Table of maximum atomic spin moment and maximum gap near the Fermi level for point defects in crystals that contain oxygen

The table below covers 6 point defects in crystals that contain oxygen. Its columns give the maximum atomic spin moment and maximum gap near the Fermi level. None of these values was measured. They come from PBEsol calculations in VASP 6.6.1.

| crystal | crystal structure | defect | max. spin moment of an atom (μB) | max. gap near the Fermi level (eV) |
|---|---|---|---|---|
| Li2MgMn3O8 | R-3m | O vacancy (next to 1 Li and 3 Mn), cell of 27 atoms | 2.779 | 0.296 |
| MgSb2O6 | P4_2/mnm | Sb vacancy, cell of 35 atoms | 0.642 | 1.027 |
| Sr3ZrTi2O9 | P-3m1 | Bi-doped, cell of 45 atoms | 0.192 | 1.224 |
| SnSe2O6 | P2_1/c | 4.17% N | 0.561 | 1.926 |
| Sr3AlO4F | I4/mcm | Cd-doped, cell of 36 atoms | 0.169 | 3.483 |
| MgSiO3 | Pnma | Si vacancy, cell of 39 atoms | 0.395 | 5.604 |

Of all crystals here, the Si vacancy in MgSiO3 has the largest maximum gap near the Fermi level: 5.604 eV. The O vacancy in Li2MgMn3O8 has the smallest maximum gap near the Fermi level: 0.296 eV. The maximum gap near the Fermi level and the maximum atomic spin moment mostly move in opposite directions here. Where the maximum gap near the Fermi level is larger, the maximum atomic spin moment is usually smaller. Compare SnSe2O6 with 4.17% N with Bi-doped Sr3ZrTi2O9. The maximum gap near the Fermi level is 1.926 eV for SnSe2O6 with 4.17% N and 1.224 eV for Bi-doped Sr3ZrTi2O9. By the tendency, you would expect the opposite of what we find: the maximum atomic spin moment of SnSe2O6 with 4.17% N is larger, 0.561 μB against 0.192 μB.